### Formation energy, volume per atom and net spin moment per atom of crystals that contain germanium

Computed with PBE (VASP): formation energy, volume per atom and net spin moment per atom for 10 crystals that contain germanium. Mean atomic masses are from the formulas, not from the runs.

```
crystal             formation energy (eV/atom)  volume per atom (Å³)  mean atomic mass (u)  net moment per atom (μB)
Mg2Fe21Ge6 (Fm-3m)                        0.17                  13.7                 57.14                      1.69
SrFe3Ge (P4/nmm)                          0.13                  17.6                 65.56                      1.26
YMn6GeSn5 (P-6m2)                        -0.15                  17.3                 83.44                      0.97
YMn6Ge4Sn2 (P-6m2)                       -0.20                  15.7                 72.81                      0.93
FeCoSiGe (P2_1)                          -0.33                  11.8                 53.87                      0.26
MgNiGe (Pnma)                            -0.37                  15.3                 51.88                      0.00
YGa3FeGe (I4mm)                          -0.40                  18.1                 71.09                      0.00
VRhGe (P2_1/m)                           -0.41                  14.7                 75.49                      0.00
TaNiGe (Pnma)                            -0.42                  14.3                104.09                      0.00
Ti2TaCo3Ge3 (Amm2)                       -0.51                  13.9                 74.60                      0.17
```

The net spin moment per atom and the formation energy tend to move together: larger net spin moment per atom, higher formation energy. One exception is Ti2TaCo3Ge3. Its net spin moment per atom is larger than that of MgNiGe (0.17 μB vs 0.00 μB), but its formation energy is lower (-0.51 eV/atom vs -0.37 eV/atom).